# Calculated maximum zone-centre phonon frequency without LO shift, volume per atom and minimum optical phonon frequency for crystals that contain yttrium

The table lists maximum zone-centre phonon frequency without LO shift, volume per atom and minimum optical phonon frequency for 13 crystals that contain yttrium, all calculated with PET-OMAD-S in UPET.

| crystal | max. phonon at Γ, no LO shift (cm⁻¹) | volume per atom (Å³) | min. optical phonon at Γ (cm⁻¹) |
|---|---|---|---|
| YScB2N4 (P4/mmm) | 943 | 10.767 | -640.0 |
| Y2ScAlN4 (Pmm2) | 653 | 14.129 | -280.3 |
| YScGa2N4 (P4/mmm) | 669 | 11.435 | -185.7 |
| YAlRh3 (cubic perovskite) | 519 | 17.649 | -103.2 |
| Y2InPdSi4 (P4/mmm) | 301 | 18.151 | -63.5 |
| CsKNaYCl6 (F-43m) | 288 | 29.765 | -51.7 |
| YGaSbP (Pmm2) | 301 | 28.864 | 32.1 |
| Y3Mg3Ag2Hg (Amm2) | 268 | 22.821 | 48.9 |
| Y2AlP3 (P-6m2) | 344 | 20.353 | 68.2 |
| YScInN3 (P-3m1) | 601 | 12.635 | 73.0 |
| YGa3 (Cu3Au type) | 203 | 18.635 | 86.3 |
| Y2Al3Ga3N8 (Pm) | 846 | 11.977 | 93.9 |
| Y2InN3 (I4/mmm) | 556 | 13.789 | 109.7 |

The largest volume per atom in the table belongs to CsKNaYCl6 (29.765 Å³), the smallest volume per atom to YScB2N4 (10.767 Å³). Crystals with a higher maximum zone-centre phonon frequency without LO shift tend to have a smaller volume per atom, though not in every case.

Not every pair follows the tendency. The maximum zone-centre phonon frequency without LO shift of YGaSbP is higher than that of YGa3 (301 cm⁻¹ versus 203 cm⁻¹), while its volume per atom of 28.864 Å³ is larger than the 18.635 Å³ of YGa3. Among the 6 crystals that contain nitrogen, the mean volume per atom comes to 12.455 Å³, while the others have a mean of 22.320 Å³.

Negative entries in the phonon table stand for imaginary frequencies, so the structure is not stable in this form.